Calculated values of band gap and effective electron mass for 7 crystals that contain hafnium follow. Method: mBJ. Program: VASP 6.6.1. Before these calculations, each structure was relaxed with LDA. The mean atomic mass is taken from the formula, not from any calculation.

| crystal | band gap (eV) | mean atomic mass (u) | electron mass (mₑ) |
|---|---|---|---|
| Hf2SiGeO8 (C2/m) | 3.552 | 49 | 0.497 |
| BaSrHf2O6 (Amm2) | 5.216 | 68 | 0.541 |
| HfHg2Se4 (I-4) | 1.612 | 128 | 0.473 |
| HfGe3Sn4N8 (Pm) | 1.247 | 61 | 0.470 |
| SrCaHf2O6 (I-42m) | 5.852 | 58 | 0.948 |
| Hf3GeSn4N8 (Pm) | 1.663 | 75 | 0.509 |
| Hf5SiN8 (I-4) | 2.615 | 74 | 1.076 |

Of these crystals, Hf5SiN8 has the largest effective electron mass, at 1.076 mₑ, and HfGe3Sn4N8 the smallest effective electron mass, at 0.470 mₑ. Crystals with a larger effective electron mass mostly have a larger band gap. Against this, Hf5SiN8 has a larger effective electron mass than BaSrHf2O6 (1.076 mₑ against 0.541 mₑ) but a smaller band gap (2.615 eV against 5.216 eV). Crystals that contain germanium (3 in the table) average 0.492 mₑ in effective electron mass, the remaining ones 0.760 mₑ.